Computed gap between filled and empty levels and defect formation energy for a set of oxygen interstitials

In what follows, 10 oxygen interstitials are compared by their gap between filled and empty levels and defect formation energy, all calculated with PBE+D3(BJ) in Quantum ESPRESSO.

| crystal | crystal structure | defect | gap between filled and empty levels (eV) | defect formation energy (eV) |
|---|---|---|---|---|
| InSe | P-6m2 | O interstitial, cell of 33 atoms | 0.418 | -1.6 |
| MgCl2 | R-3m | O interstitial, +2% biaxial strain in the (0001) plane, cell of 37 atoms | 3.695 | 0.6 |
| CdH2O2 | P-3m1 | O interstitial, −1.6% biaxial strain in the (0001) plane, cell of 46 atoms | 1.513 | 1.1 |
| Be3CS | P3m1 | O interstitial, −1.2% biaxial strain in the (0001) plane, cell of 36 atoms | 1.878 | -1.4 |
| Hg2GeO4 | Fddd | O interstitial, cell of 29 atoms | 0.917 | 1.7 |
| BiSb3Se6 | R3m | O interstitial, cell of 31 atoms | 0.217 | -0.3 |
| GeS2 | P4_2/nmc | O interstitial, cell of 25 atoms | 0.971 | -0.3 |
| MgZn2Sn3O6 | Pm | O interstitial, cell of 25 atoms | 1.230 | -2.9 |
| GaInS2 | R3m | O interstitial, cell of 29 atoms | 1.244 | -0.5 |
| GaIn3Te4 | P3m1 | O interstitial, cell of 33 atoms | 0.346 | -1.0 |

Here the defect formation energy and the gap between filled and empty levels appear to vary independently of each other. At the top of the range in gap between filled and empty levels stands the O interstitial in MgCl2 with 3.695 eV, while the O interstitial in BiSb3Se6, with 0.217 eV, sits at the bottom.

The defects are neutral, and their energies are for atoms exchanged with the pure elements.